This table contains 6 crystals that contain germanium together with their elastic constant C12 and Young's modulus. None of the values were taken from elsewhere, since I calculated all of them with PET-MAD-S 1.6 in UPET.

```
crystal            C12 (GPa)  Young's modulus (GPa)
Sr4CdHgGe2 (R-3m)       17.6                   60.2
Ge4Pb7C3 (R3m)          33.9                   62.2
Ge3Sn4C (P-43m)         49.4                   79.7
Si4Ge7Sn (P3m1)         45.1                  103.3
RuWGe2 (Heusler)       156.1                  184.0
Si5Ge2SnC4 (P3m1)       66.0                  197.6
```

I found the highest elastic constant C12 for RuWGe2, at 156.1 GPa, while the lowest belongs to Sr4CdHgGe2, at 17.6 GPa. There is a rough trend in the table. The crystals with a higher Young's modulus usually also have a higher elastic constant C12. I noticed at least one case that does not fit. With 103.3 GPa, the Young's modulus of Si4Ge7Sn is higher than the 79.7 GPa of Ge3Sn4C, but the elastic constant C12 of Si4Ge7Sn is lower, at 45.1 GPa against 49.4 GPa.